**Table of Poisson's ratio, Young's modulus and Fermi velocity for crystals that contain ruthenium**

The table gives calculated values for 11 crystals that contain ruthenium. It shows the Poisson's ratio, Young's modulus and Fermi velocity. We used LDA in SIESTA 5.4.2 for all of them.

\begin{tabular}{lrrrr}
\hline
crystal & structure & Poisson's ratio & Young's modulus (GPa) & mean Fermi velocity (×10⁵ m/s) \\
\hline
Ru3W & Pmmm & 0.29 & 456.8 & 4.267 \\
AlRu & CsCl type & 0.28 & 304.9 & 5.712 \\
Al2NiRu & P4/mmm & 0.26 & 295.7 & 5.388 \\
HfRu & CsCl type & 0.30 & 281.2 & 6.940 \\
Ga2RhRu & Heusler & 0.30 & 275.5 & 7.817 \\
Ga2CoRu & Heusler & 0.31 & 250.9 & 5.313 \\
ZrRu & CsCl type & 0.32 & 235.6 & 6.507 \\
Ru2P & antifluorite & 0.40 & 174.0 & 5.118 \\
AlRu2W & Heusler & 0.40 & 169.4 & 2.487 \\
LiGa2Ru & Heusler & 0.35 & 128.5 & 7.283 \\
Al2Ru & antifluorite & 0.36 & 115.4 & 7.752 \\
\hline
\end{tabular}

The highest Young's modulus belongs to Ru3W, with 456.8 GPa. The lowest Young's modulus belongs to Al2Ru, with 115.4 GPa. The Young's modulus and the Poisson's ratio tend to move in opposite directions. A crystal with a higher Young's modulus usually has a lower Poisson's ratio. Compare Ru3W with Al2NiRu. The Young's modulus is higher for Ru3W (456.8 GPa) than for Al2NiRu (295.7 GPa). But the Poisson's ratio of Ru3W (0.29) is higher than that of Al2NiRu (0.26). Ru2P and LiGa2Ru do not follow the trend either. The Poisson's ratio of Ru2P (0.40) is higher than the Poisson's ratio of LiGa2Ru (0.35). This is even though the Young's modulus of Ru2P (174.0 GPa) is higher than that of LiGa2Ru (128.5 GPa).